**Summary of formation energy, band gap and effective hole mass in crystals of space group Cm that contain sulfur**

For 15 crystals of space group Cm that contain sulfur, we calculated the formation energy, band gap and effective hole mass with PBE+D3(BJ), using VASP 6.6.1, and collect the results here.

```
crystal       formation energy (eV/atom)  band gap (eV)  hole mass (mₑ)
Si2SeS3                            -0.65           2.29           1.557
Al2In4Se3S3                        -0.58           1.26           1.000
Mo4Se7S                            -0.72           0.71           0.899
W4Se7S                             -0.60           0.85           0.814
NbReSe2S2                          -0.84           0.46           0.779
W4SeS7                             -0.90           0.87           0.664
Pt2Sn2SeS7                         -0.49           0.70           0.583
Hf3SeS5                            -1.64           0.72           0.569
W3MoS4O4                           -1.38           0.76           0.525
Hf2Sn2Se5S3                        -0.94           0.47           0.447
Al2GaSe2S                          -0.69           1.22           0.408
Hf3Se5S                            -1.40           0.37           0.323
ZrHfSe2S2                          -1.51           0.45           0.295
In6TeSe2S3                         -0.48           0.39           0.151
Bi2Sb2Te4SeS                       -0.23           0.30           0.099
```

Broadly, a larger effective hole mass goes with a larger band gap in this set. Despite an effective hole mass of 0.779 mₑ, larger than the 0.408 mₑ of Al2GaSe2S, NbReSe2S2 has a band gap of 0.46 eV, which is smaller than the 1.22 eV of Al2GaSe2S. The largest band gap in the table belongs to Si2SeS3 (2.29 eV), the smallest to Bi2Sb2Te4SeS (0.30 eV).